In this exercise we look at 21 point defects in crystals that contain indium. For each one, the outward shift of the neighbours and maximum gap near the Fermi level were calculated with PBEsol, using the unnamed plane-wave code.

```
crystal,crystal structure,defect,mean outward shift of neighbours (Å),max. gap near the Fermi level (eV)
InCu7O4,C2/m,"In-on-Cu antisite (site 2 of 4), cell of 36 atoms",0.7,0.226
AlIn5N6,P3m1,"N vacancy (site 6 of 6), cell of 35 atoms",0.2,0.290
GaIn3P4,Cm,"In-on-Ga antisite, cell of 32 atoms",0.1,0.729
Sc3InN4,R-3m,"Sc vacancy (site 1 of 2), cell of 31 atoms",0.1,1.031
ScAl2InN4,P3m1,"Sc-on-Al antisite (site 2 of 2), cell of 32 atoms",0.1,1.626
ScZnInO4,R3m,"In-on-Zn antisite, cell of 49 atoms",0.1,1.759
YSc2InN4,I-4m2,"N vacancy (next to 2 In, 3 Sc and 1 Y), −0.75% biaxial strain in the (001) plane, cell of 39 atoms",0.0,0.326
Al2GaInN4,P-42m,"In vacancy, cell of 31 atoms",0.0,1.190
Al2In2AsP3,Cm,"P-on-Al antisite (next to 2 As and 2 P), +0.5% biaxial strain in the (001) plane, cell of 32 atoms",0.0,0.712
YAlIn2O6,R3,"O vacancy (site 2 of 2), cell of 39 atoms",0.0,1.770
Sc2GaInN4,R-3m,"N vacancy (next to 3 Ga and 3 Sc), cell of 31 atoms",0.0,1.015
Zn3AlInO6,R3m,"O vacancy (site 4 of 6), cell of 32 atoms",0.0,0.262
Sc3Ga2InN6,P3m1,"Sc-on-In antisite, cell of 48 atoms",0.0,1.024
YScInN3,P3m1,"Sc-on-In antisite, cell of 24 atoms",0.0,0.892
ScIn2Cu3O6,C2/m,"Sc-on-In antisite, cell of 36 atoms",-0.1,1.263
ZnIn2O4,spinel,"Zn-on-In antisite, cell of 28 atoms",-0.1,1.008
GaInAsP,Pmm2,"Ga vacancy (site 2 of 3), cell of 23 atoms",-0.2,0.277
AlInO3,P6_3/mmc,"Al-on-In antisite, cell of 40 atoms",-0.2,2.232
AlGa2InAs4,P-4m2,"In vacancy, cell of 63 atoms",-0.4,0.379
In2SbP,P-4m2,"Sb vacancy, cell of 31 atoms",-0.5,0.245
AlGaIn2As2P2,Cm,"In vacancy (site 3 of 4), cell of 31 atoms",-0.5,0.308
```

If we sort by maximum gap near the Fermi level, the Al-on-In antisite in AlInO3 comes out on top with 2.232 eV and the In-on-Cu antisite in InCu7O4 ends up last with 0.226 eV. If we sort the crystals by outward shift of the neighbours, the maximum gap near the Fermi level values come out in no recognisable order. The 4 crystals that contain arsenic have a mean maximum gap near the Fermi level of 0.419 eV. For the others, the mean is 0.993 eV.